# Table of heat capacity at 300 K, bulk modulus and maximum zone-centre phonon frequency without LO shift for crystals with the antifluorite structure

For 11 crystals with the antifluorite structure, the table gives the heat capacity at 300 K, bulk modulus and maximum zone-centre phonon frequency without LO shift as calculated with PBEsol in VASP 6.6.1.

```
crystal  isobaric heat capacity at 300 K (J/(K·mol of atoms))  bulk modulus (GPa)  max. phonon at Γ, no LO shift (cm⁻¹)
Al2Au                                                    23.4                 115                                 265.4
Al2Cu                                                    23.0                 103                                 287.3
K2O                                                      24.7                  31                                 206.1
Rb2O                                                     25.7                  27                                 175.5
Na2O                                                     23.1                  49                                 280.9
Mg2Ge                                                    23.6                  53                                 254.2
Li2O                                                     17.8                  84                                 538.7
Rb2Se                                                    25.5                  15                                  99.9
In2Sn                                                    24.8                  40                                 106.0
Mg2Pb                                                    24.5                  39                                 203.8
Ru2P                                                     23.5                 271                                 368.9
```

Where the bulk modulus is higher, the maximum zone-centre phonon frequency without LO shift is usually higher too. Al2Au and Li2O are an exception. With 115 GPa against 84 GPa, Al2Au has the higher bulk modulus, yet its maximum zone-centre phonon frequency without LO shift of 265.4 cm⁻¹ is lower than the 538.7 cm⁻¹ of Li2O. Down the group, the bulk modulus falls step by step: Li2O 84 GPa, Na2O 49 GPa, K2O 31 GPa, Rb2O 27 GPa.